# Films with (001) faces: work function and density of states near the Fermi level

Below are work function and density of states near the Fermi level for 19 films with (001) faces, as obtained from calculations with AM05 in SIESTA. Prior to these calculations, all structures had been relaxed with PBEsol.

\begin{tabular}{lrrrr}
\hline
crystal & crystal structure & film & work function (eV) & DOS within 0.2 eV of the Fermi level (states/eV per atom) \\
\hline
CdSe(001) & rock salt & 8.5 Å & 4.88 & 0.17 \\
Al2CuPt(001) & P2\_1 & 9.6 Å & 4.33 & 0.31 \\
PdSb2(001) & Pa-3 & 12.9 Å & 4.39 & 0.31 \\
Sr2VO4(001) & I4/mmm & 12.6 Å & 1.19 & 0.35 \\
GaMo4S8(001) & F-43m & 4.8 Å & 4.62 & 0.39 \\
NiSi(001) & Pnma & 8.3 Å & 4.27 & 0.43 \\
TaWMoSi6(001) & – & 10 Å, Ta at the surface & 4.59 & 0.44 \\
MgAl4(001) & C2/m & 6.2 Å & 4.04 & 0.45 \\
TiN(001) & rock salt & 8.4 Å & 2.61 & 0.53 \\
Al4Ni3(001) & C2/m & 9.1 Å & 4.20 & 0.54 \\
TiSi2(001) & Fddd & 12.7 Å & 3.42 & 0.56 \\
MnSi(001) & P2\_13 & 8.9 Å & 4.11 & 0.60 \\
Sr5Si8Ge2(001) & – & 8 Å, Ge at the surface & 3.26 & 0.61 \\
VPt4Si2Ge(001) & – & 7 Å, V at the surface & 4.35 & 0.65 \\
MnAs(001) & Pnma & 11.9 Å & 4.63 & 0.73 \\
Rh3Te4(001) & C2/m & 5.9 Å & 4.67 & 0.88 \\
TiAu2(001) & I4/mmm & 12.7 Å & 4.97 & 1.09 \\
Fe(001) & bcc & 8.4 Å & 3.61 & 1.31 \\
FeCo3(001) & C2/c & 4.0 Å & 4.83 & 1.34 \\
\hline
\end{tabular}

Of all entries, TiAu2(001) shows the largest work function (4.97 eV) and Sr2VO4(001) the smallest (1.19 eV). No clear relation between density of states near the Fermi level and work function is seen in this table.